### The density and volume per atom of crystals of two elements

In this table you will find 9 crystals of two elements. I computed their density and volume per atom with SCAN+rVV10, running VASP 6.6.1. The mean atomic mass is taken from the formula, so it is not a calculated result like the rest of the table.

| crystal | density (g/cm³) | volume per atom (Å³) | mean atomic mass (u) |
|---|---|---|---|
| CoPt (P4/mmm) | 16.4 | 12.879 | 127.0 |
| HfS2 (CdI2 type) | 6.1 | 22.053 | 80.9 |
| PtSe2 (CdI2 type) | 9.1 | 21.414 | 117.7 |
| Pt3Ru (P4/mmm) | 19.9 | 14.335 | 171.6 |
| TiS2 (Cm) | 3.2 | 19.308 | 37.3 |
| Bi2Se3 (R3m) | 7.4 | 29.206 | 131.0 |
| AlPt (P4/mmm) | 13.3 | 13.882 | 111.0 |
| TiS2 (P4_2/mnm) | 3.2 | 19.453 | 37.3 |
| SiC (P6_3mc) | 3.2 | 10.284 | 20.0 |

A plot of volume per atom against mean atomic mass for these crystals would show no clear trend. At one end of the range in volume per atom stands Bi2Se3 with 29.206 Å³, at the other SiC with 10.284 Å³.